For 9 crystals that contain titanium we collect here the mean nearest-neighbour distance and density, obtained from calculations with SevenNet-l3i5 in SevenNet 0.13.0. The mean atomic mass is included for reference. It comes from the formula, not from the calculations.

| crystal | structure | mean atomic mass (u) | mean nearest-neighbour distance (Å) | density (g/cm³) |
|---|---|---|---|---|
| HfTiC2 | P3m1 | 62.6 | 2.18 | 7.6 |
| HfTiSn2O6 | Pmm2 | 56.0 | 2.01 | 6.6 |
| LaTi2BiO6 | Cm | 54.0 | 2.05 | 7.0 |
| Sr3HfTiO7 | I4mm | 50.1 | 2.15 | 5.9 |
| Ba2TiCrO6 | P4/mmm | 47.1 | 2.17 | 6.0 |
| SrTiO3 | Amm2 | 36.7 | 2.06 | 4.9 |
| Zr2TiO6 | Immm | 36.3 | 2.14 | 5.6 |
| SrCaTi2O6 | I-42m | 31.9 | 2.08 | 4.5 |
| TiNiO3 | R-3 | 30.9 | 1.91 | 4.9 |

The density is highest for HfTiC2 (7.6 g/cm³) and lowest for SrCaTi2O6 (4.5 g/cm³). On the whole, the mean atomic mass is higher in crystals whose density is higher, although not in every case.

Compare LaTi2BiO6 with HfTiSn2O6. Although LaTi2BiO6 has the higher density (7.0 g/cm³ versus 6.6 g/cm³), its mean atomic mass of 54.0 u is lower than that of HfTiSn2O6, which is 56.0 u. Although the atoms of HfTiSn2O6 are heavier, it is the less dense of the two. The reason is that they take up more room: 14.1 Å³ per atom, against 12.8 Å³ for LaTi2BiO6. For the 3 crystals that contain hafnium, the density averages 6.7 g/cm³. The other crystals in the table average 5.5 g/cm³.